Table of distance to the site's neighbours and change in volume per atom: titanium-doped crystals

Below are the distance to the site's neighbours and change in volume per atom of 15 titanium-doped crystals, as calculated using PET-OMat-S+D3(BJ) in UPET 0.3.1.

| crystal | crystal structure | defect | mean distance to neighbours (Å) | change in volume (%) |
|---|---|---|---|---|
| ZrHf2Se6 | P-3m1 | Ti-doped, cell of 36 atoms | 2.589 | −1.15 |
| HfSe2 | CdI2 type | Ti-doped, cell of 27 atoms | 2.588 | −1.47 |
| Zr2HfSe6 | P-31m | Ti-doped, cell of 27 atoms | 2.588 | −1.53 |
| Y2MgS4 | spinel | Ti-doped, cell of 28 atoms | 2.519 | −2.80 |
| HfSnS4 | P-3m1 | Ti-doped, cell of 24 atoms | 2.463 | −1.84 |
| LiCrS2 | C2/m | Ti-doped, cell of 32 atoms | 2.437 | 0.30 |
| Al6GaP7 | Cm | Ti-doped, cell of 42 atoms | 2.393 | 0.32 |
| CaF2 | fluorite | Ti-doped, cell of 48 atoms | 2.272 | −1.21 |
| ScAl3O6 | R3 | Ti-doped, cell of 40 atoms | 2.038 | −0.80 |
| K2TaNbO6 | Pm | Ti-doped, cell of 40 atoms | 2.020 | −0.07 |
| ZrWN2 | P-6 | Ti-doped, cell of 36 atoms | 2.015 | −0.90 |
| TaSbO5 | Pm | Ti-doped, cell of 28 atoms | 1.989 | −0.49 |
| TaAlO4 | Cmmm | Ti-doped, cell of 24 atoms | 1.967 | −1.21 |
| KLiNb2O6 | C2 | Ti-doped, cell of 30 atoms | 1.961 | −3.75 |
| AlBPN | P-6m2 | Ti-doped, cell of 36 atoms | 1.888 | −2.02 |

The distance to the site's neighbours ranges from 1.888 Å for Ti-doped AlBPN to 2.589 Å for Ti-doped ZrHf2Se6. Comparing distance to the site's neighbours with change in volume per atom across the table shows no obvious pattern. The distance to the site's neighbours hardly differs between Ti-doped TaSbO5 and Ti-doped KLiNb2O6 (1.989 Å, 1.961 Å), whereas the change in volume per atom does (−0.49 %, −3.75 %). Splitting the table, the 3 crystals that contain selenium give a mean distance to the site's neighbours of 2.588 Å and the others 2.163 Å.